### Formation energy, band gap and density of crystals of three elements

For 11 crystals of three elements, the formation energy, band gap and density were calculated with r2SCAN. The calculations were done in VASP 6.6.1. The table shows the results.

<table>
<tr><th>crystal</th><th>formation energy (eV/atom)</th><th>band gap (eV)</th><th>density (g/cm³)</th></tr>
<tr><td>CsGeBr3 (R3m)</td><td>-1.357</td><td>1.5</td><td>4.063</td></tr>
<tr><td>TiSeS (I2_12_12_1)</td><td>-1.148</td><td>1.3</td><td>3.170</td></tr>
<tr><td>Ti3V2Ge3 (P6_3/mcm)</td><td>-0.673</td><td>0.0</td><td>6.397</td></tr>
<tr><td>Ta3NbC4 (P-6m2)</td><td>-0.584</td><td>0.0</td><td>10.820</td></tr>
<tr><td>HfNiSi2 (Pmn2_1)</td><td>-0.568</td><td>0.0</td><td>8.770</td></tr>
<tr><td>Li2AlPd (F-43m)</td><td>-0.520</td><td>0.0</td><td>4.375</td></tr>
<tr><td>Zr3HfAl12 (Amm2)</td><td>-0.510</td><td>0.0</td><td>4.709</td></tr>
<tr><td>Ga4As3P (Amm2)</td><td>-0.467</td><td>1.2</td><td>5.025</td></tr>
<tr><td>BaGa3Au2 (P-3m1)</td><td>-0.451</td><td>0.0</td><td>9.143</td></tr>
<tr><td>TiSi4C5 (R3m)</td><td>-0.298</td><td>1.3</td><td>3.362</td></tr>
<tr><td>Au2GeSe3 (Imm2)</td><td>-0.047</td><td>0.0</td><td>7.697</td></tr>
</table>

Among these crystals, the density is highest for Ta3NbC4, with 10.820 g/cm³. It is lowest for TiSeS, with 3.170 g/cm³. In most cases, a larger band gap goes with a lower density. One exception can be seen when Ga4As3P is compared with Li2AlPd. Ga4As3P has the larger band gap, 1.2 eV against 0.0 eV. But its density is higher, 5.025 g/cm³ against 4.375 g/cm³. I split the table into two groups. The 3 crystals that contain titanium have a mean density of 4.310 g/cm³. For the rest, the mean is 6.825 g/cm³.